**Crystals that contain calcium and their computed formation energy, mean nearest-neighbour distance and density**

This table covers 16 crystals that contain calcium. The columns give formation energy, mean nearest-neighbour distance and density, calculated with SevenNet-0 using SevenNet 0.13.0. Unlike the other columns, the mean atomic mass follows from the formula and was not calculated.

```
crystal             formation energy (eV/atom)  mean atomic mass (u)  mean nearest-neighbour distance (Å)  density (g/cm³)
Ca2H3NO6 (P-62m)                         −1.62                 16.10                                 1.33              2.6
BaCaNb2O6 (P4/mmm)                       −2.74                 45.92                                 2.22              5.5
CaZrTiPbO6 (F-43m)                       −2.73                 48.24                                 2.16              6.0
Sr2CaTi2O7 (I4mm)                        −3.13                 35.25                                 2.10              4.5
Ca2Pd3Ge (R-3m)                          −0.81                 78.67                                 2.76              6.8
CaMnCoP2 (I-4m2)                         −0.83                 43.18                                 2.41              5.0
Ca2Ta2O7 (Fd-3m)                         −3.08                 50.37                                 2.07              6.3
Ca3ZnO4 (Pm-3m)                          −2.53                 31.20                                 2.36              3.9
Ca3ZnSe4 (Pm-3m)                         −1.57                 62.69                                 2.92              4.2
Ca2RuO4 (Cmce)                           −2.14                 35.03                                 2.09              4.5
Ca2TiSbO6 (P4/mmm)                       −2.47                 34.58                                 2.12              4.4
CaZn3F8 (Pm-3m)                          −2.56                 32.35                                 2.23              4.6
CaTiO2F2 (R3m)                           −3.24                 26.32                                 2.08              3.8
Ca3GeAs (Pm-3m)                          −0.58                 53.56                                 2.99              2.6
CaPt5 (P6/mmm)                           −0.51                169.25                                 2.77             15.1
Ca2TiNbO6 (Pmm2)                         −2.91                 31.69                                 2.05              4.1
```

For the mean nearest-neighbour distance, Ca2H3NO6 marks the low end of the table and Ca3GeAs the high end. On the whole, the formation energy follows the mean nearest-neighbour distance upward. The tendency does not hold for BaCaNb2O6 and Ca2H3NO6. BaCaNb2O6 has a larger mean nearest-neighbour distance (2.22 Å vs. 1.33 Å). Its formation energy is nonetheless lower (−2.74 eV/atom vs. −1.62 eV/atom). A similar mean nearest-neighbour distance does not mean a similar formation energy. Ca2RuO4 and CaTiO2F2 have 2.09 Å and 2.08 Å, but −2.14 eV/atom and −3.24 eV/atom.